The values in this table were calculated, not taken from elsewhere: density, volume per atom and degree of spin polarisation near the Fermi level for 11 crystals of two elements, from WC runs in SIESTA 5.4.2.

| crystal | density (g/cm³) | volume per atom (Å³) | degree of spin polarisation (%) |
|---|---|---|---|
| FePb (P2_13) | 11.52 | 18.956 | 57.1 |
| CoW (CsCl type) | 15.23 | 13.238 | 38.3 |
| MnZn3 (Cu3Au type) | 7.98 | 13.066 | 21.0 |
| GaFe3 (Cu3Au type) | 8.32 | 11.835 | 36.9 |
| CoCu (R-3m) | 9.28 | 10.955 | 64.7 |
| CoCu (C2) | 9.33 | 10.905 | 62.4 |
| FeCo3 (Cmmm) | 9.02 | 10.709 | 64.2 |
| FeNi3 (Pmmm) | 9.04 | 10.651 | 68.5 |
| VO2 (rutile) | 4.74 | 9.688 | 95.2 |
| VC (WC type) | 5.71 | 9.159 | 12.2 |
| NiO (rock salt) | 6.99 | 8.873 | 4.3 |

VO2 had the highest degree of spin polarisation near the Fermi level in the table (95.2 %), and NiO had the lowest degree of spin polarisation near the Fermi level (4.3 %). In this table the degree of spin polarisation near the Fermi level and the density showed no clear relation.